We calculated the maximum gap near the Fermi level and change in volume per atom of 10 point defects in crystals that contain nitrogen with r2SCAN, using the unnamed plane-wave code, and collect the values below.

```
crystal     crystal structure                      defect  max. gap near the Fermi level (eV)  change in volume (%)
AlN                 rock salt                     6.25% C                                 5.0                  1.12
MgSiN2                 Pna2_1  Se-doped, cell of 32 atoms                                 2.9                  5.47
CdCN2                    R-3m                    6.25% Ga                                 2.5                 -1.32
Si2N2O                 Cmc2_1                      25% Sb                                 2.4                  5.75
Al2Ga3InN6                 Cm   O-doped, cell of 36 atoms                                 2.0                  0.85
Mg2TaN3                  C2/m  Zr-doped, cell of 36 atoms                                 1.7                  1.29
SiGe5N8                    Pm  Ce-doped, cell of 28 atoms                                 1.7                  5.25
CsCSN                    Pnma  Al-doped, cell of 32 atoms                                 1.6                  2.63
Sc3InN4                P4/mmm   O-doped, cell of 32 atoms                                 0.7                 -0.19
Hf3N4                   I-43d  Ir-doped, cell of 28 atoms                                 0.5                  1.38
```

The maximum gap near the Fermi level spans from 0.5 eV for Ir-doped Hf3N4 to 5.0 eV for AlN with 6.25% C. Knowing the maximum gap near the Fermi level of a crystal here says little about its change in volume per atom.